## Values of outward shift of the neighbours and maximum gap near the Fermi level for point defects in crystals that contain iodine

Here 7 point defects in crystals that contain iodine are listed with outward shift of the neighbours and maximum gap near the Fermi level. These values were calculated in VASP 6.6.1 with r2SCAN+D3(BJ).

```
crystal  crystal structure                                             defect  mean outward shift of neighbours (Å)  max. gap near the Fermi level (eV)
Cd2I3Cl               R-3m                 Cl-on-I antisite, cell of 24 atoms                                 −0.04                               2.457
Mg3ICl5               P31m  Mg-on-Cl antisite (site 1 of 2), cell of 27 atoms                                 −0.44                               1.941
BiSeI                 Pnma                        I vacancy, cell of 23 atoms                                 −0.12                               1.272
ZrIN                  R-3m                        N vacancy, cell of 23 atoms                                  0.05                               1.023
BiSI                  Pnma                       Bi vacancy, cell of 23 atoms                                 −1.00                               0.645
TaI2Cl2               Immm          I vacancy (site 2 of 2), cell of 29 atoms                                  0.09                               0.623
BiI                   C2/m          I vacancy (site 1 of 2), cell of 23 atoms                                 −0.22                               0.406
```

The maximum gap near the Fermi level is largest for the Cl-on-I antisite in Cd2I3Cl (2.457 eV). It is smallest for the I vacancy in BiI (0.406 eV). No clear link between the maximum gap near the Fermi level and the outward shift of the neighbours appears in these data.